**Calculated Debye temperature and shear modulus of elemental crystals**

The table below lists the Debye temperature and shear modulus of 10 elemental crystals. All values were calculated with PET-OMat-S in UPET 0.3.1.

| crystal | elastic Debye temperature (K) | shear modulus (GPa) |
|---|---|---|
| Si (R-3) | 581 | 55 |
| Ni (Fd-3m) | 446 | 78 |
| Ir (fcc) | 422 | 214 |
| Li (hcp) | 337 | 4 |
| Ge (P6_3/mmc) | 323 | 41 |
| Pd (Fd-3m) | 304 | 58 |
| Y (P6_3/mmc) | 218 | 20 |
| Hf (fcc) | 203 | 39 |
| Sn (I4/mmm) | 114 | 7 |
| Rb (hcp) | 76 | 2 |

The highest Debye temperature in the table belongs to Si, with 581 K, and the lowest Debye temperature to Rb, with 76 K. Looking down the table, one sees that the Debye temperature mostly follows the shear modulus: crystals with a higher shear modulus usually have a higher Debye temperature. The trend does not hold for Hf and Li. Although Hf has the higher shear modulus of the two (39 GPa against 4 GPa), its Debye temperature is lower than that of Li (203 K against 337 K).